Below are 13 crystals that contain indium. Their minimum direct gaps were calculated with TASK. The program was GPAW. The atomic positions and cells had already been relaxed with r2SCAN. Note the difference between the columns. The mean atomic mass follows from the formula, not from the calculations.

```
crystal     structure  minimum direct gap (eV)  mean atomic mass (u)
AlGa2InAs4      P-4m2                    1.489                    73
In2AsP           P3m1                    1.141                    84
AlInSbP          Pmm2                    1.204                    74
AgInTe2         I-42d                    1.022                   119
InCuSe2         I-42d                    0.447                    84
In4AsP3         P-43m                    1.446                    78
InBr             Cmcm                    2.542                    97
AlInP2          I-42d                    2.632                    51
AlInAs2          P3m1                    1.788                    73
In2SbAs        Pmn2_1                    0.218                   107
In2S3          I4_1md                    3.228                    65
Al2InAs3        I-4m2                    2.317                    66
InCu2BTe4         I-4                    1.391                    95
```

Crystals with a larger minimum direct gap mostly have a lower mean atomic mass. Compare InBr with AlInSbP. InBr has a minimum direct gap of 2.542 eV, AlInSbP one of 1.204 eV. Still, InBr has a higher mean atomic mass, with 97 u against 74 u. The minimum direct gap ranges from 0.218 eV for In2SbAs to 3.228 eV for In2S3.